In the following table you will find 7 crystals that contain gallium together with their density, elastic constant C33, estimated Vickers hardness and bulk modulus. All of these numbers were calculated with PET-OMAD-S in UPET 0.3.1.

```
crystal     structure  density (g/cm³)  C33 (GPa)  estimated Vickers hardness (GPa)  bulk modulus (GPa)
AlGa3P4           R3m              3.7        157                                 7               79.51
Ga3AsP2         I-4m2              4.6        111                                 6               73.20
Ga5As2PN2         R3m              5.3        196                                 6               91.15
Ga5As2P2N         R3m              5.0        168                                 6               80.20
Ga7As5P2          R3m              5.0        136                                 6               67.37
Ga3InB2Sb6       P3m1              5.8        132                                 4               56.71
Ga7Sb6As          R3m              5.5         99                                 4               49.94
```

Crystals with a higher density mostly have a lower estimated Vickers hardness. The density ranges from 3.7 g/cm³ for AlGa3P4 to 5.8 g/cm³ for Ga3InB2Sb6.